The lattice parameter a and elastic constant C13 of crystals of space group P-4m2 that contain lead

The table below lists the calculated lattice parameter a and elastic constant C13 of 6 crystals of space group P-4m2 that contain lead, obtained with LDA in SIESTA 5.4.2.

<table>
<tr><th>crystal</th><th>a (Å)</th><th>C13 (GPa)</th></tr>
<tr><td>GeSnPb2</td><td>4.592</td><td>33.73</td></tr>
<tr><td>Mg2PbP2</td><td>3.712</td><td>37.70</td></tr>
<tr><td>Ge3Pb</td><td>4.209</td><td>41.11</td></tr>
<tr><td>LiAgPbN2</td><td>3.842</td><td>61.59</td></tr>
<tr><td>SnPbC2</td><td>3.639</td><td>78.30</td></tr>
<tr><td>GePbC2</td><td>3.445</td><td>87.02</td></tr>
</table>

The lattice parameter a spans from 3.445 Å for GePbC2 up to 4.592 Å for GeSnPb2. There is a general trend for the elastic constant C13 to be lower where the lattice parameter a is larger. Ge3Pb does not fit this tendency: its lattice parameter a is larger than that of Mg2PbP2 (4.209 Å against 3.712 Å), yet its elastic constant C13 is higher (41.11 GPa against 37.70 GPa). On average, the lattice parameter a comes to 4.082 Å for the 3 crystals that contain germanium and to 3.731 Å for the others.